### Carbon-doped crystals: calculated change in volume per atom and distance to the site's neighbours

In the table, calculated values of the change in volume per atom and distance to the site's neighbours are given for 11 carbon-doped crystals. The calculations were performed with VASP 6.6.1 at the PBEsol level.

```
crystal,crystal structure,defect,change in volume (%),mean distance to neighbours (Å)
AlGa2AsN2,P3m1,"C-doped, cell of 24 atoms",-0.246,1.985
InAlN2,Cm,"C-doped, +1% biaxial strain in the (10-10) plane, cell of 32 atoms",0.153,2.051
Ga3P2N,P3m1,"C-doped, cell of 24 atoms",-0.327,2.059
Ga2InN3,P6_3mc,"C-doped, cell of 36 atoms",0.394,2.068
LaTaN2O,Fmmm,"C-doped, cell of 30 atoms",0.630,2.102
WMo3N4,P-6m2,"C-doped, cell of 32 atoms",0.157,2.159
HfWN2,P-6m2,"C-doped, cell of 36 atoms",0.116,2.203
Sc3ZrN4,Pm-3m,"C-doped, cell of 32 atoms",0.641,2.249
YSc2N3,P2/m,"C-doped, cell of 24 atoms",0.937,2.326
BaSrBrN,R3m,"C-doped, cell of 28 atoms",1.373,2.785
Cs4NCl,P-43m,"C-doped, cell of 24 atoms",2.762,3.129
```

A larger change in volume per atom is, in most cases, accompanied by a larger distance to the site's neighbours. C-doped Ga2InN3 goes against this: its change in volume per atom is larger than that of C-doped HfWN2 (0.394 % against 0.116 %), yet its distance to the site's neighbours is smaller (2.068 Å against 2.203 Å).